Calculated mean nearest-neighbour distance, minimum direct gap and electron affinity of films with (110) faces

Shown below are 8 films with (110) faces with their mean nearest-neighbour distance, minimum direct gap and electron affinity. All values were calculated with PBE using GPAW 26.7.0.

```
crystal,crystal structure,film,mean nearest-neighbour distance (Å),minimum direct gap (eV),electron affinity (eV)
BN(110),zinc blende,3.8 Å,1.4876,0.677,5.7
SnSiO4(110),C222_1,5.3 Å,1.7187,2.771,5.6
CdO(110),zinc blende,3.6 Å,2.0931,1.060,4.6
Mg2As2O7(110),C2/m,15.5 Å,1.7756,3.156,4.5
GaSb(110),–,"11 Å, Sb at the surface",2.6751,0.660,4.1
Cs2CaZnBr6(110),Fm-3m,15.7 Å,2.8392,2.657,3.7
NaI(110),rock salt,11.3 Å,3.1697,3.134,2.5
SrS(110),rock salt,10.7 Å,2.9453,1.960,2.1
```

Crystals with a larger electron affinity tend to have a smaller mean nearest-neighbour distance. CdO(110) and Mg2As2O7(110) go against this tendency. The electron affinity of CdO(110) is larger (4.6 eV against 4.5 eV), while its mean nearest-neighbour distance is larger: 2.0931 Å against 1.7756 Å. Of the crystals in the table, NaI(110) has the largest mean nearest-neighbour distance at 3.1697 Å, and BN(110) has the smallest, at 1.4876 Å.